### Birefringence and volume per atom of crystals of space group I4/m

This table summarises the birefringence and volume per atom of 9 crystals of space group I4/m. The values are not measured but were calculated with PBEsol in VASP.

| crystal | birefringence, extraordinary less ordinary index | volume per atom (Å³) |
|---|---|---|
| Mg4ZnO5 | 0.0212 | 9.4 |
| Ca2TaGaO6 | 0.0331 | 11.5 |
| Ca2ZrTiO6 | 0.0257 | 12.0 |
| Sr2MgMoO6 | 0.0127 | 12.2 |
| Sr2ZnMoO6 | 0.0002 | 12.3 |
| Sr2ZrTiO6 | 0.0196 | 12.8 |
| Ba2CaMoO6 | 0.0147 | 14.5 |
| Ba2ZrHfO6 | 0.0000 | 14.5 |
| Ba2CaTeO6 | 0.0082 | 14.7 |

The table shows a broad inverse tendency: where the birefringence is higher, the volume per atom is usually smaller. One departure concerns Ba2CaMoO6 and Sr2ZnMoO6. With a birefringence of 0.0147, Ba2CaMoO6 exceeds Sr2ZnMoO6 (0.0002), while its volume per atom, at 14.5 Å³, is larger than that of Sr2ZnMoO6, at 12.3 Å³. The comparison of Sr2ZrTiO6 with Sr2MgMoO6 likewise departs from the trend. Here Sr2ZrTiO6 exhibits the higher birefringence (0.0196 versus 0.0127), yet its volume per atom of 12.8 Å³ is larger than the 12.2 Å³ found for Sr2MgMoO6.